**Minimum optical phonon frequency, formation energy, lattice thermal conductivity at 300 K and density for a set of crystals that contain arsenic**

For 9 crystals that contain arsenic, we calculated the minimum optical phonon frequency, formation energy, lattice thermal conductivity at 300 K and density with r2SCAN in the unnamed code, and the results are collected in the table below.

| crystal | structure | min. optical phonon at Γ (cm⁻¹) | formation energy (eV/atom) | lattice thermal conductivity at 300 K (W/(m K)) | density (g/cm³) |
|---|---|---|---|---|---|
| Al5As4P | Imm2 | 82 | -0.65 | 52 | 3.453 |
| Ga3AlAs4 | P3m1 | 52 | -0.49 | 35 | 4.881 |
| AlGaIn2As4 | R3m | 40 | -0.44 | 19 | 5.079 |
| GaIn6As7 | R3m | 26 | -0.39 | 17 | 5.495 |
| GaIn2SbAs2 | I-4m2 | 43 | -0.30 | 10 | 5.526 |
| Al7Sb6As | R3m | 32 | -0.30 | 37 | 4.138 |
| In5Sb4As | R3m | 27 | -0.26 | 11 | 5.571 |
| Cd2GeSnAs4 | I-4 | 45 | -0.18 | 8 | 5.546 |
| Ga2In2Bi3As | Pmm2 | 26 | -0.09 | 4 | 6.814 |

Among the crystals listed, the highest density is found for Ga2In2Bi3As, at 6.814 g/cm³, while Al5As4P has the lowest, at 3.453 g/cm³. A higher lattice thermal conductivity at 300 K mostly goes together with a lower density. For In5Sb4As and GaIn2SbAs2, the trend does not hold: the lattice thermal conductivity at 300 K is 11 W/(m K) for In5Sb4As and 10 W/(m K) for GaIn2SbAs2, whereas the density is 5.571 g/cm³ and 5.526 g/cm³, respectively, so the density of In5Sb4As is higher. Of the crystals in the table, 4 contain aluminium. Their mean density is 4.388 g/cm³, whereas that of the others is 5.790 g/cm³.